For this exercise, the distance to the site's neighbours and density of states near the Fermi level of 8 point defects in crystals that contain copper were calculated with PBE, using VASP 6.6.1, and collected in the table below.

| crystal | crystal structure | defect | mean distance to neighbours (Å) | DOS within 0.4 eV of the Fermi level (states/eV per atom) |
|---|---|---|---|---|
| CaCuP | P6_3/mmc | Ni-doped, cell of 24 atoms | 2.27 | 0.2 |
| CoNiCu | P3m1 | 11.1% Fe | 2.52 | 1.1 |
| Al4CuIr | R-3m | Pt-doped, cell of 24 atoms | 2.57 | 0.4 |
| Cu | P6_3/mmc | 6.25% Zn | 2.59 | 0.3 |
| Al6Cu2Ru | P-3m1 | Pd-doped, cell of 36 atoms | 2.59 | 0.4 |
| ZnCu4 | I4/m | 16.7% Au | 2.65 | 0.3 |
| Al2NiCu | P4/mmm | Zn-doped, cell of 32 atoms | 2.76 | 0.2 |
| CuIrMo6 | P4/mmm | 4.17% W | 2.79 | 0.9 |

At one end of the range stood CuIrMo6 with 4.17% W, with a distance to the site's neighbours of 2.79 Å, the largest distance to the site's neighbours in the table. At the other end stood Ni-doped CaCuP, with 2.27 Å. Knowing the distance to the site's neighbours of a crystal in this set did not tell us much about its density of states near the Fermi level.